### Calculated values: gap between filled and empty levels and defect formation energy of point defects in crystals that contain zinc

Listed here are 12 point defects in crystals that contain zinc together with their gap between filled and empty levels and defect formation energy. All values were obtained from PBEsol calculations carried out in VASP.

```
crystal	crystal structure	defect	gap between filled and empty levels (eV)	defect formation energy (eV)
Mg4ZnO5	R-3m	Mg-on-Zn antisite, cell of 40 atoms	3.57	-2.921
ZnS	I-4m2	S vacancy, −1% biaxial strain in the (001) plane, cell of 31 atoms	2.26	3.643
Mg5ZnO6	Cm	O vacancy (site 5 of 6), cell of 35 atoms	1.92	5.844
MgZnO2	P4/mmm	O vacancy (next to 2 Mg and 4 Zn), cell of 31 atoms	1.83	4.771
MgZn2Se3	P3m1	Zn-on-Mg antisite, cell of 24 atoms	1.36	1.048
MgZn3O4	I-42m	Mg-on-Zn antisite (site 1 of 2), +2.4% biaxial strain in the (001) plane, cell of 32 atoms	1.31	-2.429
ZnCd3Se4	P-43m	Zn-on-Cd antisite, cell of 32 atoms	0.61	-0.147
Li6ZnCl8	Fm-3m	Cl interstitial, cell of 31 atoms	0.42	2.227
Zn3CdTe4	P3m1	Cd interstitial, cell of 33 atoms	0.06	1.778
ZnTe	I-4m2	Zn vacancy, +1.6% biaxial strain in the (001) plane, cell of 31 atoms	0.00	1.450
ZnGeAs2	I-42d	Ge vacancy, cell of 31 atoms	0.00	2.893
MgZn7O8	P3m1	H interstitial, cell of 49 atoms	0.00	1.171
```

Within this set, the defect formation energy does not follow the gap between filled and empty levels in any recognizable way. Among these crystals, the O vacancy in Mg5ZnO6 shows the highest defect formation energy (5.844 eV), while the Mg-on-Zn antisite in Mg4ZnO5 shows the lowest (-2.921 eV). For the neutral defects listed, energies refer to exchange of atoms with the pure elements.